### Films with (001) faces: calculated work function, density of states near the Fermi level and surface energy

Listed are 12 films with (001) faces with their work function, density of states near the Fermi level and surface energy, as calculated by PBE in VASP 6.6.1.

```
crystal        crystal structure    film  work function (eV)  DOS within 0.2 eV of the Fermi level (states/eV per atom)  surface energy (J/m²)
IrTe2(001)                  C2/m   9.0 Å                 4.5                                                      0.298                  0.726
Al4Ni(001)                  I4/m   9.7 Å                 4.2                                                      0.327                  0.898
Al2Ga(001)                  C2/m  14.1 Å                 4.1                                                      0.445                  0.663
WGe2(001)                 I4/mmm  12.4 Å                 4.5                                                      0.743                  1.470
MnCrAlSb(001)               P2_1   9.9 Å                 4.2                                                      0.781                  0.927
TiSe(001)                   Pnma   9.4 Å                 3.9                                                      1.166                  1.033
Tc(001)                      fcc  11.6 Å                 4.5                                                      1.222                  2.964
W2Mo5(001)                  C2/m   5.2 Å                 3.7                                                      1.227                  3.196
AlCo2Bi(001)                P2_1  15.0 Å                 4.0                                                      1.450                  0.813
ZrTe(001)                   Pnma   3.5 Å                 4.0                                                      1.510                  1.042
Ni3Pt(001)                  C2/c   5.5 Å                 5.1                                                      1.612                  2.037
NbW2(001)                 I4/mmm   4.8 Å                 3.9                                                      2.038                  4.162
```

The surface energy and the density of states near the Fermi level tend to rise together, with a higher surface energy usually accompanied by a higher density of states near the Fermi level. An exception is seen for WGe2(001) and AlCo2Bi(001): WGe2(001) has the higher surface energy of the two (1.470 J/m² against 0.813 J/m²), yet its density of states near the Fermi level is lower (0.743 states/eV per atom against 1.450 states/eV per atom). Values of the surface energy range from 0.663 J/m² for Al2Ga(001) to 4.162 J/m² for NbW2(001).